# Table of volume per atom, bulk modulus, minimum optical phonon frequency and shear modulus, crystals that contain zinc

Calculation setup: PET-OMAD-S, code UPET 0.3.1. The table gives volume per atom, bulk modulus, minimum optical phonon frequency and shear modulus for 8 crystals that contain zinc.

\begin{tabular}{lrrrr}
\hline
crystal & volume per atom (Å³) & bulk modulus (GPa) & min. optical phonon at Γ (cm⁻¹) & shear modulus (GPa) \\
\hline
ZrZnAgC2 (I-4m2) & 18.31 & 102.83 & 70.83 & 15.72 \\
LiZnPtSn (F-43m) & 15.54 & 106.16 & 123.55 & 23.50 \\
ZnCd2Hg2S5 (Cm) & 23.71 & 61.97 & 25.19 & 18.69 \\
Zn3Pt3SiSn (Amm2) & 15.22 & 140.20 & 29.37 & 14.20 \\
TaZnSb2 (R3m) & 28.84 & 44.47 & 13.94 & 1.66 \\
Mg2Zn2Te3Se (R3m) & 28.80 & 43.36 & 29.23 & 15.34 \\
Zn2BeSeS2 (P3m1) & 18.53 & 75.27 & 54.78 & 35.81 \\
ZnCd4Se3S2 (Imm2) & 25.45 & 55.94 & 32.34 & 17.11 \\
\hline
\end{tabular}

In most cases, the crystal with the larger volume per atom has the lower bulk modulus. TaZnSb2 and Mg2Zn2Te3Se do not fit the tendency. The volume per atom of TaZnSb2 is larger (28.84 Å³ against 28.80 Å³), while its bulk modulus is higher (44.47 GPa against 43.36 GPa). The largest volume per atom in the table belongs to TaZnSb2 (28.84 Å³), the smallest to Zn3Pt3SiSn (15.22 Å³). These results don't establish that all the crystals can be made. A few exist only on paper.